I ran LDA calculations in SIESTA for 16 films with (100) faces, and the table gives the resulting minimum direct gap, ionisation energy and electron affinity. All structures had been relaxed with PBEsol first, and the calculations here were done on those.

```json
[
  {"crystal": "TeSe5(100)", "crystal structure": "C2", "film": "5.3 Å", "minimum direct gap (eV)": 0.8, "ionisation energy (eV)": 6.0, "electron affinity (eV)": 5.6},
  {"crystal": "TaNO(100)", "crystal structure": "C2/m", "film": "18.7 Å", "minimum direct gap (eV)": 2.2, "ionisation energy (eV)": 7.0, "electron affinity (eV)": 4.9},
  {"crystal": "YAgTe2(100)", "crystal structure": "P-42_1m", "film": "10.4 Å", "minimum direct gap (eV)": 0.5, "ionisation energy (eV)": 5.3, "electron affinity (eV)": 4.8},
  {"crystal": "CdCu2SiTe4(100)", "crystal structure": "I-42m", "film": "15.2 Å", "minimum direct gap (eV)": 0.7, "ionisation energy (eV)": 5.3, "electron affinity (eV)": 4.7},
  {"crystal": "Cd3Hg2Se5(100)", "crystal structure": "I-4m2", "film": "6.5 Å", "minimum direct gap (eV)": 1.2, "ionisation energy (eV)": 5.7, "electron affinity (eV)": 4.5},
  {"crystal": "Al5As4P(100)", "crystal structure": "I-4m2", "film": "8.0 Å", "minimum direct gap (eV)": 1.6, "ionisation energy (eV)": 5.5, "electron affinity (eV)": 4.4},
  {"crystal": "MgZnO2(100)", "crystal structure": "Pmmn", "film": "9.0 Å", "minimum direct gap (eV)": 1.0, "ionisation energy (eV)": 4.8, "electron affinity (eV)": 3.9},
  {"crystal": "MgSiO3(100)", "crystal structure": "C2/m", "film": "5.2 Å", "minimum direct gap (eV)": 2.8, "ionisation energy (eV)": 6.6, "electron affinity (eV)": 3.9},
  {"crystal": "SiGe3(100)", "crystal structure": "P-4m2", "film": "13.9 Å, H-capped", "minimum direct gap (eV)": 0.8, "ionisation energy (eV)": 4.4, "electron affinity (eV)": 3.6},
  {"crystal": "MgGeN2(100)", "crystal structure": "Pna2_1", "film": "11.0 Å", "minimum direct gap (eV)": 1.4, "ionisation energy (eV)": 4.9, "electron affinity (eV)": 3.6},
  {"crystal": "Si5Sn(100)", "crystal structure": "I-4m2", "film": "4.0 Å, H-capped", "minimum direct gap (eV)": 1.4, "ionisation energy (eV)": 4.8, "electron affinity (eV)": 3.4},
  {"crystal": "Mg5TeS4(100)", "crystal structure": "I-4m2", "film": "8.3 Å", "minimum direct gap (eV)": 1.9, "ionisation energy (eV)": 5.2, "electron affinity (eV)": 3.4},
  {"crystal": "YAlO3(100)", "crystal structure": "Pnma", "film": "5.3 Å", "minimum direct gap (eV)": 3.4, "ionisation energy (eV)": 6.0, "electron affinity (eV)": 2.7},
  {"crystal": "YScO3(100)", "crystal structure": "C2/m", "film": "17.5 Å", "minimum direct gap (eV)": 3.7, "ionisation energy (eV)": 6.1, "electron affinity (eV)": 2.5},
  {"crystal": "K2PtH4(100)", "crystal structure": "I4/mmm", "film": "5.7 Å", "minimum direct gap (eV)": 3.0, "ionisation energy (eV)": 4.8, "electron affinity (eV)": 1.9},
  {"crystal": "SrHfO3(100)", "crystal structure": "Pnma", "film": "5.8 Å", "minimum direct gap (eV)": 3.5, "ionisation energy (eV)": 5.0, "electron affinity (eV)": 1.5}
]
```

Crystals with a larger electron affinity mostly had a smaller minimum direct gap. One exception was TaNO(100): its electron affinity was larger than that of SiGe3(100) (4.9 eV against 3.6 eV), yet its minimum direct gap was larger (2.2 eV against 0.8 eV). In terms of minimum direct gap, YScO3(100) was at the top with 3.7 eV and YAgTe2(100) at the bottom with 0.5 eV.